Data set: volume per atom, density and formation energy of crystals that contain cadmium

The table below gives calculated volume per atom, density and formation energy for 9 crystals that contain cadmium, obtained with SevenNet-0 as implemented in SevenNet. The mean atomic mass is not a calculated result. It follows directly from the chemical formula.

| crystal | mean atomic mass (u) | volume per atom (Å³) | density (g/cm³) | formation energy (eV/atom) |
|---|---|---|---|---|
| BeCdO2 (P3m1) | 38 | 11.4 | 5.572 | -1.5899 |
| SrCd2As2 (P-3m1) | 92 | 26.7 | 5.751 | -0.6377 |
| BaCdCuPd (F-43m) | 105 | 23.6 | 7.370 | -0.1649 |
| Mg2CdAu (Heusler) | 89 | 19.3 | 7.705 | -0.3675 |
| Mg6Zn3CdO10 (Pm) | 31 | 10.2 | 4.984 | -2.1229 |
| CdHgS2 (Pmn2_1) | 94 | 26.8 | 5.853 | -0.3807 |
| Cd2Pd (I4/mcm) | 110 | 20.3 | 9.040 | -0.3224 |
| Cd2SbBr (P3m1) | 107 | 36.2 | 4.892 | -0.3845 |
| Mg2ZnCdO4 (P3m1) | 36 | 13.4 | 4.496 | -1.9243 |

Cd2SbBr has the largest volume per atom of all entries, at 36.2 Å³. At the other end is Mg6Zn3CdO10, with 10.2 Å³. On the whole, volume per atom and mean atomic mass rise together: where the volume per atom is larger, the mean atomic mass tends to be higher as well. The trend does not hold for CdHgS2 and Cd2Pd. Although CdHgS2 has the larger volume per atom of the two (26.8 Å³ versus 20.3 Å³), its mean atomic mass of 94 u is lower than that of Cd2Pd (110 u). The 3 crystals that contain oxygen have a mean volume per atom of 11.7 Å³. For the remaining entries the mean is 25.5 Å³.